## Films with (11-20) faces that contain sulfur: minimum direct gap, ionisation energy and electron affinity

All values in the table are calculated results: the minimum direct gap, ionisation energy and electron affinity of 6 films with (11-20) faces that contain sulfur, obtained with vdW-DF-cx in SIESTA. We did not relax the structures in this step. They had already been relaxed with PBEsol.

```
crystal           crystal structure   film  minimum direct gap (eV)  ionisation energy (eV)  electron affinity (eV)
SnPbSeS(11-20)                  R3m  6.3 Å                      0.7                     4.2                    3.87
Y2SO2(11-20)                  P-3m1  7.5 Å                      2.6                     4.3                    1.79
CdPbSeS(11-20)                  R3m  8.2 Å                      1.7                     4.8                    3.54
MgS2(11-20)                    R-3m  3.9 Å                      2.0                     5.6                    3.78
LiAlS2(11-20)                   R3m  9.4 Å                      2.3                     5.9                    3.89
MgZn2CdS4(11-20)                R3m  3.9 Å                      3.1                     6.1                    3.00
```

The largest minimum direct gap we found belongs to MgZn2CdS4(11-20), at 3.1 eV. The smallest belongs to SnPbSeS(11-20), at 0.7 eV. In general, the minimum direct gap and the ionisation energy go up together, although not in every case. This does not hold for Y2SO2(11-20) and MgS2(11-20), though: the minimum direct gap of Y2SO2(11-20) is larger (2.6 eV compared with 2.0 eV), yet its ionisation energy is lower than that of MgS2(11-20) (4.3 eV compared with 5.6 eV).